For 19 films that contain aluminium we now have surface energy and mean nearest-neighbour distance, calculated at the PET-OMat-S+D3(BJ) level in UPET. They are all in the table.

```
crystal             crystal structure    film  surface energy (J/m²)  mean nearest-neighbour distance (Å)
AlInSe3(11-20)                    R3c  10.0 Å                   0.47                                2.490
Al2InSb2As(010)                    Cm   4.4 Å                   0.61                                2.538
AlIn4Sb3As2(11-20)                R3m   6.8 Å                   0.61                                2.682
Al2Ga2InSb5(11-20)                R3m   6.6 Å                   0.66                                2.686
Al2SbAs(11-20)                    R3m   4.2 Å                   0.68                                2.475
SrAlGaSe4(101)                 P4/nbm   7.2 Å                   0.73                                2.450
GaAlAs2(11-20)                   P3m1   4.0 Å                   0.73                                2.418
Al2PN(11-20)                      R3m   6.9 Å                   0.82                                1.971
Al6SbAs5(10-10)                  P31m  18.3 Å                   0.86                                2.461
GaAlP2(11-20)                     R3m   3.9 Å                   0.91                                2.305
Al2Ga2InP5(11-20)                 R3m   7.8 Å                   0.98                                2.359
Al2GaAs3(010)                    Imm2   6.0 Å                   1.00                                2.451
Al2GaAsP2(11-20)                 P3m1   7.8 Å                   1.02                                2.354
Al5As2P3(11-20)                   R3m   5.9 Å                   1.09                                2.369
AlB3As2P2(010)                     Cm   6.8 Å                   1.23                                2.025
AlBPN(11-20)                     P3m1   6.3 Å                   1.66                                1.697
Al2Ru(001)                       Fddd   4.4 Å                   2.27                                2.570
GaAlN2(11-20)                    P3m1   9.5 Å                   2.39                                1.868
ScAlN2(10-10)                    R-3m   5.2 Å                   3.21                                1.945
```

- Al2Ga2InSb5(11-20) comes out with the largest mean nearest-neighbour distance, 2.686 Å. The smallest mean nearest-neighbour distance belongs to AlBPN(11-20), at 1.697 Å.
- In most cases the crystal with the higher surface energy has the smaller mean nearest-neighbour distance.
- Not every pair follows it. For Al2Ru(001) the surface energy is 2.27 J/m² and for Al2PN(11-20) it is 0.82 J/m², but the mean nearest-neighbour distance of Al2Ru(001) (2.570 Å) is larger than that of Al2PN(11-20) (1.971 Å).